The following table collects density and formation energy for 14 crystals of space group Pm. These are calculated values, obtained with rev-vdW-DF2 using Quantum ESPRESSO.

| crystal | density (g/cm³) | formation energy (eV/atom) |
|---|---|---|
| HfPtTe2S2 | 7.9 | −0.757 |
| Pb4TeSeS2 | 7.7 | −0.536 |
| ReWMo2P4I4 | 7.5 | −0.052 |
| Bi3SbTe4Se2 | 7.3 | −0.268 |
| ReMo3Te4S4 | 7.2 | −0.436 |
| Ge3PbTeSe2S | 6.1 | −0.285 |
| Ge3PbSe3S | 6.0 | −0.332 |
| Ge2Sn2TeSe2S | 5.5 | −0.308 |
| Ge8Te4Se3S | 5.5 | −0.156 |
| Sc3SbTe4Se2 | 5.4 | −1.087 |
| Al3B5As8 | 4.4 | 0.119 |
| Ge4AsS2Cl | 4.3 | −0.296 |
| ZnSnS2 | 4.1 | −0.566 |
| AlB3N4 | 3.1 | −1.076 |

The density ranges from 3.1 g/cm³ for AlB3N4 to 7.9 g/cm³ for HfPtTe2S2. For these crystals the density does not follow the formation energy in any clear way.